Calculations with PBEsol in VASP 6.6.1 supply the change in volume per atom and density of states near the Fermi level of 13 point defects in crystals that contain silicon, and these values make up the table below.

| crystal | crystal structure | defect | change in volume (%) | DOS within 0.4 eV of the Fermi level (states/eV per atom) |
|---|---|---|---|---|
| NiPdSi2 | Pmm2 | 12.5% C | -2.0 | 0.315 |
| CoWSi4 | P4/mmm | Mn-doped, cell of 24 atoms | 0.0 | 0.244 |
| PdPtSi2 | Pmc2_1 | 6.25% As, +2.4% biaxial strain in the (010) plane | 0.5 | 0.280 |
| ZrCo2Si2 | I4/mmm | Mn-doped, cell of 25 atoms | 0.6 | 0.636 |
| TiVSi4 | P2_1/m | 12.5% Zn | 0.7 | 0.365 |
| BaSrSi4 | P2/m | Rb-doped, cell of 24 atoms | 0.7 | 0.292 |
| NbMnSi | P-62m | 16.7% Ga | 0.9 | 0.781 |
| Si3Ge2C | P3m1 | B-doped, +2.25% biaxial strain in the (0001) plane, cell of 24 atoms | 1.0 | 0.127 |
| WSi4C5 | R3m | 6.67% P | 2.6 | 0.233 |
| TiSi2 | Cmcm | 25% Ga | 3.1 | 0.333 |
| ScVSi2S2 | P4mm | In-doped, cell of 24 atoms | 3.3 | 0.471 |
| CaIn2Si2 | P4mm | 25% Pb | 3.3 | 0.218 |
| CoNi2PdSi4 | Pm | 25% Pt | 3.4 | 0.285 |

In this table, the change in volume per atom and the density of states near the Fermi level show no clear relation to each other. Of the crystals in the table, CoNi2PdSi4 with 25% Pt has the largest change in volume per atom, at 3.4 %, and NiPdSi2 with 12.5% C the smallest, at -2.0 %.